For this exercise I calculated the density of states near the Fermi level, volume per atom and density of 15 crystals of space group P3m1 with PBEsol, running the unnamed code, and collected the results in the table below. I did not calculate the mean atomic mass. It comes directly from the chemical formula.

| crystal | DOS within 0.2 eV of the Fermi level (states/eV per atom) | volume per atom (Å³) | mean atomic mass (u) | density (g/cm³) |
|---|---|---|---|---|
| GaInSbP | 0.19 | 26.96 | 84.32 | 5.2 |
| SnTeSe | 0.51 | 26.90 | 108.43 | 6.7 |
| Ge3Sn | 0.09 | 25.68 | 84.15 | 5.4 |
| Ga2InSb2N | 0.28 | 24.19 | 85.30 | 5.9 |
| YAgTeO | 0.30 | 22.41 | 85.09 | 6.3 |
| Ta2GeSn | 0.53 | 21.96 | 138.31 | 10.5 |
| InBP2 | 0.14 | 17.71 | 46.89 | 4.4 |
| Ru2SiGe3 | 0.52 | 16.49 | 74.69 | 7.5 |
| NbWMo | 0.48 | 16.06 | 124.23 | 12.8 |
| Hf3Al2WC2 | 0.30 | 15.29 | 99.66 | 10.8 |
| CuAgRh | 0.88 | 13.88 | 91.44 | 10.9 |
| NiRu6Mo3 | 1.07 | 13.73 | 95.30 | 11.5 |
| Ga4PN3 | 0.05 | 13.28 | 43.99 | 5.5 |
| TiW3N4 | 0.49 | 11.60 | 81.93 | 11.7 |
| TiMoC2 | 0.51 | 11.53 | 41.96 | 6.0 |

Of all entries, NiRu6Mo3 has the highest density of states near the Fermi level, at 1.07 states/eV per atom, and Ga4PN3 the lowest, at 0.05 states/eV per atom. I see a tendency for density of states near the Fermi level and density to go up together, with some exceptions. Not every pair fits. The density of Ta2GeSn is lower than that of NbWMo (10.5 g/cm³ against 12.8 g/cm³), although the density of states near the Fermi level of Ta2GeSn is higher (0.53 states/eV per atom against 0.48 states/eV per atom). The same happens with TiMoC2 and Hf3Al2WC2. Although the density of states near the Fermi level of TiMoC2 is higher than that of Hf3Al2WC2 (0.51 states/eV per atom and 0.30 states/eV per atom), the density of TiMoC2 is lower: 6.0 g/cm³ compared with 10.8 g/cm³. If I take only the 3 crystals that contain phosphorus, the mean density of states near the Fermi level is 0.13 states/eV per atom. Without them it is 0.50 states/eV per atom.